Crystals that contain titanium: mean nearest-neighbour distance, formation energy, density of states near the Fermi level and density

Here you will find 12 crystals that contain titanium, each with its mean nearest-neighbour distance, formation energy, density of states near the Fermi level and density as calculated in VASP 6.6.1 at the r2SCAN level.

```
crystal     structure  mean nearest-neighbour distance (Å)  formation energy (eV/atom)  DOS within 0.2 eV of the Fermi level (states/eV per atom)  density (g/cm³)
BaHfTi2O6      P4/mmm                               2.0727                     -3.0061                                                      0.474              7.1
ZrHfTi2N4        Cmmm                               2.1961                     -1.9391                                                      0.414              8.1
Ti4VN5           R-3m                               2.1012                     -1.8191                                                      0.453              5.6
ZrTi2Nb2N5        R3m                               2.1745                     -1.6292                                                      0.430              7.0
HfTiV2N4         Pmm2                               2.0812                     -1.5640                                                      0.593              8.2
TiVCN            P4mm                               2.0690                     -1.1987                                                      0.552              5.6
Ti2SiGe        Pmc2_1                               2.5184                     -0.7054                                                      0.275              5.3
Ti4Mo2CN        P-3m1                               2.2873                     -0.6882                                                      0.828              6.4
Hf4TiSi5         Immm                               2.6290                     -0.5611                                                      0.226              8.1
TiTa2W2C5        C2/m                               2.1492                     -0.4744                                                      0.316             13.0
TiTaVAl5       P4/mmm                               2.7343                     -0.3626                                                      0.375              5.6
Ti3WSi2Ge2         Pm                               2.6350                     -0.3058                                                      0.476              7.1
```

Of all the crystals listed, TiTa2W2C5 comes out with the highest density (13.0 g/cm³), while Ti2SiGe has the lowest (5.3 g/cm³). Knowing the mean nearest-neighbour distance of a crystal in this table tells you little about its density. ZrTi2Nb2N5 and TiTa2W2C5 have nearly the same mean nearest-neighbour distance (2.1745 Å and 2.1492 Å) but clearly different densities (7.0 g/cm³ and 13.0 g/cm³).